## Table of mean nearest-neighbour distance and band gap for sheets that contain nitrogen

Listed below are 8 sheets that contain nitrogen with their mean nearest-neighbour distance and band gap, as obtained from GFN1-xTB calculations in tblite.

```
crystal                   form  mean nearest-neighbour distance (Å)  band gap (eV)
B6P5N             single layer                                 1.72            1.1
B4P3N             single layer                                 1.66            1.3
B3P2N             single layer                                 1.60            0.8
B2AsN             single layer                                 1.59            1.3
B3PN2             single layer                                 1.54            2.0
B4PN3             single layer                                 1.52            2.7
B6PN5             single layer                                 1.48            2.8
BN       turned 180°, B over N                                 1.45            4.2
```

Among the listed crystals, the mean nearest-neighbour distance of B6P5N is largest and that of BN is smallest, with 1.72 Å and 1.45 Å respectively. In general, a larger band gap goes with a smaller mean nearest-neighbour distance in this table, although the relation does not hold for every pair. Against this tendency, the mean nearest-neighbour distance of B6P5N (1.72 Å) is larger than that of B3P2N (1.60 Å), even though the band gap of B6P5N (1.1 eV) is larger than that of B3P2N (0.8 eV).